### Computed effective electron mass and minimum direct gap of crystals of three elements

We calculate the effective electron mass and minimum direct gap of 10 crystals of three elements with PBEsol, using FLEUR, and collect the results below. The crystal structures come from an earlier relaxation with HSE06. The mean atomic mass does not come from the calculations. It follows directly from the formula.

| crystal | structure | mean atomic mass (u) | electron mass (mₑ) | minimum direct gap (eV) |
|---|---|---|---|---|
| Ge4Te3Se | Cm | 94.04 | 0.181 | 0.403 |
| ZrPb2O4 | I4/mmm | 81.37 | 0.383 | 1.845 |
| TiNiGe | half-Heusler | 59.73 | 0.906 | 1.386 |
| VAuO3 | R-3 | 59.18 | 2.018 | 0.373 |
| Sr2NF | Fd-3m | 52.06 | 0.323 | 1.401 |
| LaGaO3 | cubic perovskite | 51.33 | 0.590 | 3.564 |
| SrSnO3 | I4/mcm | 50.87 | 0.290 | 1.863 |
| LiInS2 | R-3m | 46.47 | 0.458 | 1.836 |
| KNbO3 | R3m | 36.00 | 0.810 | 3.419 |
| LiGaO2 | R-3m | 27.17 | 0.334 | 2.938 |

These results do not tie the mean atomic mass to the effective electron mass in any consistent way. The effective electron mass ranges from 0.181 mₑ for Ge4Te3Se up to 2.018 mₑ for VAuO3.